The table lists 8 crystals that contain cadmium together with their maximum zone-centre phonon frequency without LO shift, minimum optical phonon frequency and density, calculated with PET-OMAD-S in UPET 0.3.1. Mean atomic masses are included for reference. They are fixed by the formula and are not calculated quantities.

```
crystal     structure  max. phonon at Γ, no LO shift (cm⁻¹)  min. optical phonon at Γ (cm⁻¹)  mean atomic mass (u)  density (g/cm³)
Zn2CdO3        P6_3mc                                   563                             29.7                  48.5             6.14
Al5Cd            P2/m                                   281                             77.9                  41.2             3.97
MgZnCd2Te4         Pm                                   256                             29.1                 103.1             5.29
Zn4GaCdOs2       R-3m                                   211                             45.6                 103.0            11.97
Zn2CdHgTe4        R3m                                   184                             21.2                 119.3             6.35
Cd3Pd3Bi2          Pm                                   169                             36.3                 134.3            11.11
ZrCd2          I4/mmm                                   165                             97.2                 105.3             8.61
Cd3Te2Se       I4/mmm                                   139                             11.3                 111.9             7.26
```

Crystals with a higher maximum zone-centre phonon frequency without LO shift tend to have a lower mean atomic mass. Of Zn2CdHgTe4 and ZrCd2, it is Zn2CdHgTe4 that has the higher maximum zone-centre phonon frequency without LO shift (184 cm⁻¹, against 165 cm⁻¹ for ZrCd2). Its mean atomic mass, however, is higher: 119.3 u against 105.3 u. The maximum zone-centre phonon frequency without LO shift ranges from 139 cm⁻¹ for Cd3Te2Se to 563 cm⁻¹ for Zn2CdO3.